**Crystals that contain mercury: transverse speed of sound, longitudinal speed of sound and Young's modulus**

Set out below are the transverse speed of sound, longitudinal speed of sound and Young's modulus of 21 crystals that contain mercury. Every value was calculated with UPET, using PET-OMAD-S.

```json
[
  {"crystal": "Mg5HgSe2S4 (Cm)", "transverse speed of sound (km/s)": 2.05, "longitudinal speed of sound (km/s)": 4.55, "Young's modulus (GPa)": 40.3},
  {"crystal": "BeHgS2 (P-4m2)", "transverse speed of sound (km/s)": 2.30, "longitudinal speed of sound (km/s)": 4.41, "Young's modulus (GPa)": 82.8},
  {"crystal": "MgHgS2 (P6_3mc)", "transverse speed of sound (km/s)": 1.74, "longitudinal speed of sound (km/s)": 3.93, "Young's modulus (GPa)": 42.0},
  {"crystal": "ZnHgSiS4 (I-4)", "transverse speed of sound (km/s)": 2.17, "longitudinal speed of sound (km/s)": 3.87, "Young's modulus (GPa)": 57.0},
  {"crystal": "Cd3HgS4 (P-43m)", "transverse speed of sound (km/s)": 1.72, "longitudinal speed of sound (km/s)": 3.83, "Young's modulus (GPa)": 45.4},
  {"crystal": "Mg2CdHg3S6 (Cm)", "transverse speed of sound (km/s)": 1.70, "longitudinal speed of sound (km/s)": 3.80, "Young's modulus (GPa)": 43.5},
  {"crystal": "ZnCd2HgSe2S2 (Aem2)", "transverse speed of sound (km/s)": 1.74, "longitudinal speed of sound (km/s)": 3.72, "Young's modulus (GPa)": 48.7},
  {"crystal": "ZnCd2HgSe2S2 (R3m)", "transverse speed of sound (km/s)": 1.74, "longitudinal speed of sound (km/s)": 3.71, "Young's modulus (GPa)": 48.6},
  {"crystal": "MgHg2S3 (Pmn2_1)", "transverse speed of sound (km/s)": 1.61, "longitudinal speed of sound (km/s)": 3.61, "Young's modulus (GPa)": 42.2},
  {"crystal": "GaHgSe2 (R-3m)", "transverse speed of sound (km/s)": 1.66, "longitudinal speed of sound (km/s)": 3.40, "Young's modulus (GPa)": 62.0},
  {"crystal": "Li2HgSiSe4 (Ama2)", "transverse speed of sound (km/s)": 1.58, "longitudinal speed of sound (km/s)": 3.22, "Young's modulus (GPa)": 32.6},
  {"crystal": "Mg2ZnCdHg2Te6 (Pmn2_1)", "transverse speed of sound (km/s)": 1.47, "longitudinal speed of sound (km/s)": 3.10, "Young's modulus (GPa)": 34.3},
  {"crystal": "BeHg3Te4 (P-43m)", "transverse speed of sound (km/s)": 1.43, "longitudinal speed of sound (km/s)": 2.99, "Young's modulus (GPa)": 41.7},
  {"crystal": "Sr3Ca3ZnAu2Hg (Amm2)", "transverse speed of sound (km/s)": 1.57, "longitudinal speed of sound (km/s)": 2.96, "Young's modulus (GPa)": 37.4},
  {"crystal": "HgSn2Pb3Te6 (C2/m)", "transverse speed of sound (km/s)": 1.51, "longitudinal speed of sound (km/s)": 2.91, "Young's modulus (GPa)": 48.1},
  {"crystal": "HgSe (wurtzite)", "transverse speed of sound (km/s)": 1.25, "longitudinal speed of sound (km/s)": 2.87, "Young's modulus (GPa)": 34.9},
  {"crystal": "ZnHg5Te6 (P31m)", "transverse speed of sound (km/s)": 1.33, "longitudinal speed of sound (km/s)": 2.84, "Young's modulus (GPa)": 36.6},
  {"crystal": "KHgS (C2/m)", "transverse speed of sound (km/s)": 1.36, "longitudinal speed of sound (km/s)": 2.79, "Young's modulus (GPa)": 27.1},
  {"crystal": "SrHg (CsCl type)", "transverse speed of sound (km/s)": 1.52, "longitudinal speed of sound (km/s)": 2.65, "Young's modulus (GPa)": 46.2},
  {"crystal": "Cu2HgBr4 (I-42m)", "transverse speed of sound (km/s)": 1.04, "longitudinal speed of sound (km/s)": 2.10, "Young's modulus (GPa)": 16.6},
  {"crystal": "Hg2BiSbAs2 (Pm)", "transverse speed of sound (km/s)": 1.07, "longitudinal speed of sound (km/s)": 2.05, "Young's modulus (GPa)": 27.6}
]
```

The transverse speed of sound is highest for BeHgS2, with 2.30 km/s, and lowest for Cu2HgBr4, with 1.04 km/s. Taken as a whole, the table shows the transverse speed of sound increasing with the longitudinal speed of sound, albeit not in every case. Compare BeHg3Te4 with SrHg: the longitudinal speed of sound is higher for BeHg3Te4 (2.99 km/s, against 2.65 km/s), whereas the transverse speed of sound is lower (1.43 km/s, against 1.52 km/s). The 10 crystals that contain sulfur have a mean transverse speed of sound of 1.81 km/s, the remainder one of 1.40 km/s.